# Computed density of states near the Fermi level, band gap and mean nearest-neighbour distance for single layers

The density of states near the Fermi level, band gap and mean nearest-neighbour distance of 14 single layers are given below. Each value is a calculated result. The calculations used revPBE in GPAW.

| crystal | DOS within 0.2 eV of the Fermi level (states/eV per atom) | band gap (eV) | mean nearest-neighbour distance (Å) |
|---|---|---|---|
| NbSe2 | 0.92 | 0.00 | 2.624 |
| ReTe2 | 0.67 | 0.00 | 2.711 |
| TiTe2 | 0.46 | 0.00 | 2.795 |
| NbTe2 | 1.03 | 0.00 | 2.825 |
| Ga2Te2Se | 0.42 | 0.00 | 2.764 |
| NbO2 | 0.79 | 0.00 | 2.086 |
| NiO | 0.64 | 0.00 | 1.931 |
| ZrSnSe4 | 0.20 | 0.00 | 2.724 |
| ReWTe4 | 0.34 | 0.00 | 2.714 |
| NbSeS | 0.95 | 0.00 | 2.534 |
| TiSe2 | 0.25 | 0.00 | 2.580 |
| In2Te3 | 0.37 | 0.00 | 2.972 |
| ZrSnTe4 | 0.36 | 0.00 | 2.939 |
| PtWTe4 | 0.80 | 0.00 | 2.747 |

The mean nearest-neighbour distance ranges from 1.931 Å to 2.972 Å. The low end is NiO. The high end is In2Te3. The mean nearest-neighbour distance and the density of states near the Fermi level seem unrelated in this set. ReWTe4 has a mean nearest-neighbour distance of 2.714 Å, and PtWTe4 one of 2.747 Å. These are nearly equal. The density of states near the Fermi level is 0.34 states/eV per atom for ReWTe4 but 0.80 states/eV per atom for PtWTe4.